For 6 tantalum-doped crystals, the change in volume per atom, distance to the site's neighbours and maximum gap near the Fermi level were calculated with r2SCAN using the unnamed plane-wave code, and the results are collected in the table.

| crystal | crystal structure | defect | change in volume (%) | mean distance to neighbours (Å) | max. gap near the Fermi level (eV) |
|---|---|---|---|---|---|
| LiNbO3 | R-3 | Ta-doped, cell of 40 atoms | 0.000 | 2.002 | 4.44 |
| Mg3Nb6O11 | P-3m1 | Ta-doped, cell of 40 atoms | -0.015 | 2.113 | 0.45 |
| SrTiO3 | cubic perovskite | Ta-doped, cell of 40 atoms | 1.389 | 1.966 | 2.44 |
| Ba2ZrO4 | I4/mmm | Ta-doped, cell of 35 atoms | -0.875 | 2.021 | 3.41 |
| BaZrO3 | I4/mcm | Ta-doped, cell of 40 atoms | -0.927 | 2.021 | 3.55 |
| Ca2NbBiO6 | Amm2 | Ta-doped, cell of 40 atoms | 0.042 | 1.848 | 3.49 |

Ta-doped Mg3Nb6O11 gave the largest distance to the site's neighbours of all the crystals listed (2.113 Å), and Ta-doped Ca2NbBiO6 gave the smallest distance to the site's neighbours (1.848 Å). Across the table, the change in volume per atom was generally smaller for crystals whose distance to the site's neighbours was larger. Comparing Ta-doped Mg3Nb6O11 with Ta-doped BaZrO3 went against the tendency: the distance to the site's neighbours of Ta-doped Mg3Nb6O11 was larger (2.113 Å against 2.021 Å), yet its change in volume per atom was larger (-0.015 % against -0.927 %).